# Bulk modulus, mean nearest-neighbour distance and minimum direct gap of crystals of three elements

For 7 crystals of three elements, the table gives the bulk modulus, mean nearest-neighbour distance and minimum direct gap as calculated in the unnamed plane-wave code at the r2SCAN+SOC level.

```
crystal	structure	bulk modulus (GPa)	mean nearest-neighbour distance (Å)	minimum direct gap (eV)
AlIn3N4	Pm	154.40	2.0206	0.7
GaIn3N4	Pm	150.50	2.0515	0.3
Ga3In2As5	C2	65.73	2.4933	0.4
ZnHg2Te3	C2	20.81	2.6799	1.2
Cs2SnCl6	Fm-3m	11.71	2.7335	3.2
Sr3BiN	Pm-3m	47.32	2.8274	0.4
Cs2SnBr6	Fm-3m	11.24	2.9100	1.7
```

AlIn3N4 has the highest bulk modulus in the table, 154.40 GPa, and Cs2SnBr6 has the lowest bulk modulus, 11.24 GPa. Crystals with a larger mean nearest-neighbour distance mostly have a lower bulk modulus. Sr3BiN and ZnHg2Te3 go against this tendency. Sr3BiN has the larger mean nearest-neighbour distance (2.8274 Å against 2.6799 Å), yet its bulk modulus is higher: 47.32 GPa against 20.81 GPa. For the 3 entries that contain indium, the mean bulk modulus comes to 123.54 GPa. The other entries average 22.77 GPa.